### Elastic constant C33 and Young's modulus of crystals of space group P-3m1

This page collects 11 crystals of space group P-3m1 together with their elastic constant C33 and Young's modulus, which we calculated with PBEsol using the unnamed plane-wave code.

| crystal | C33 (GPa) | Young's modulus (GPa) |
|---|---|---|
| ZrMo3N4 | 760.3 | 542 |
| Ti2VC3 | 545.4 | 507 |
| ZrTiC2 | 455.0 | 415 |
| TaNbC | 478.8 | 301 |
| Ir3Si2 | 313.8 | 297 |
| Ba2Ti3PbO9 | 340.4 | 274 |
| Ba3ZrTi2O9 | 315.6 | 269 |
| Fe2Co3Ge | 388.5 | 233 |
| LaYAl2O6 | 269.4 | 169 |
| Sr5Ta2Nb2O15 | 199.5 | 140 |
| SiSn5 | 84.4 | 59 |

Crystals with a higher Young's modulus mostly have a higher elastic constant C33 as well, although the trend is not strict. Ir3Si2 and Fe2Co3Ge break the pattern: Ir3Si2 has the higher Young's modulus of the two (297 GPa versus 233 GPa), and still its elastic constant C33 (313.8 GPa) is lower than that of Fe2Co3Ge (388.5 GPa).